Density of states near the Fermi level, change in volume per atom and distance to the site's neighbours, calculated for point defects in crystals that contain aluminium

For 6 point defects in crystals that contain aluminium, density of states near the Fermi level, change in volume per atom and distance to the site's neighbours were calculated with GAM in VASP 6.6.1, and the table gives the results.

```
crystal   crystal structure                      defect  DOS within 0.4 eV of the Fermi level (states/eV per atom)  change in volume (%)  mean distance to neighbours (Å)
Al5Mo                  R-3c  Hg-doped, cell of 48 atoms                                                      0.248                   1.1                           2.8258
TiAlCu2             Heusler                     12.5% V                                                      0.553                  -0.2                           2.6259
AlCo2Si2              P-3m1  Cd-doped, cell of 45 atoms                                                      0.380                   1.5                           2.4476
Al10WMo                P312  Sn-doped, cell of 36 atoms                                                      0.214                   1.5                           2.8233
Al2Pt          antifluorite  Sn-doped, cell of 48 atoms                                                      0.359                   1.4                           2.7869
AlNi              CsCl type  Mo-doped, cell of 32 atoms                                                      0.508                   2.1                           2.5759
```

Where the distance to the site's neighbours is larger, the density of states near the Fermi level is mostly lower. An exception is TiAlCu2 with 12.5% V. Its distance to the site's neighbours, 2.6259 Å, is larger than that of Cd-doped AlCo2Si2, 2.4476 Å, but its density of states near the Fermi level, 0.553 states/eV per atom, is higher than the 0.380 states/eV per atom of Cd-doped AlCo2Si2. Density of states near the Fermi level ranges from 0.214 states/eV per atom for Sn-doped Al10WMo to 0.553 states/eV per atom for TiAlCu2 with 12.5% V.